This table gathers calculated values of the band gap, mean nearest-neighbour distance and formation energy for 7 crystals that contain lithium. All of them come from r2SCAN calculations run in VASP.

| crystal | band gap (eV) | mean nearest-neighbour distance (Å) | formation energy (eV/atom) |
|---|---|---|---|
| Li3PO4 (I-42m) | 6.92 | 1.697 | -2.63 |
| CaLiN (Pnma) | 1.90 | 2.191 | -0.81 |
| LiCu3 (I4/mmm) | 0.00 | 2.537 | -0.01 |
| Li8Al3GaRh4 (P-43m) | 0.00 | 2.550 | -0.51 |
| LiInS2 (I4_1/amd) | 1.38 | 2.572 | -1.07 |
| Li6SbAs (P4/nmm) | 1.35 | 2.713 | -0.78 |
| LiCd2Ge (F-43m) | 0.00 | 2.937 | -0.03 |

The two properties tend to move in opposite directions: where the formation energy is higher, the band gap is usually smaller. A counterexample appears with CaLiN and LiInS2: with -0.81 eV/atom against -1.07 eV/atom, CaLiN has the higher formation energy, and still its band gap is larger, at 1.90 eV compared with 1.38 eV.